Calculated mean nearest-neighbour distance, layer spacing and energy above the bulk of sheets that contain aluminium

For 9 sheets that contain aluminium, the mean nearest-neighbour distance, layer spacing and energy above the bulk listed here come from calculations with rev-vdW-DF2, carried out in VASP.

```
crystal          form  mean nearest-neighbour distance (Å)  layer spacing (Å)  energy above the bulk (J/m²)
Al8Te2Se3S3  2 layers                                2.443              8.260                         0.259
AlCuSe2      2 layers                                2.502              6.496                         0.343
AlInTeSe     2 layers                                2.662              8.616                         0.249
Cr3AlCl4O4   2 layers                                2.073              7.771                         0.228
AlBCO        3 layers                                1.712              5.626                         0.449
AlIn2Se3     2 layers                                2.515              8.334                         0.256
CrAlCl2O2    2 layers                                2.063              7.798                         0.227
AlGaO3       2 layers                                1.835              6.933                         0.907
Al2Ge2S5     2 layers                                2.516             15.137                         0.292
```

The largest mean nearest-neighbour distance in the table belongs to AlInTeSe, at 2.662 Å, while AlBCO sits at the other end with 1.712 Å. In most cases, the crystals with the larger mean nearest-neighbour distance are also the ones with the larger layer spacing. AlCuSe2 and CrAlCl2O2 go against the tendency: AlCuSe2 has the larger mean nearest-neighbour distance of the two (2.502 Å against 2.063 Å), while its layer spacing is smaller (6.496 Å against 7.798 Å).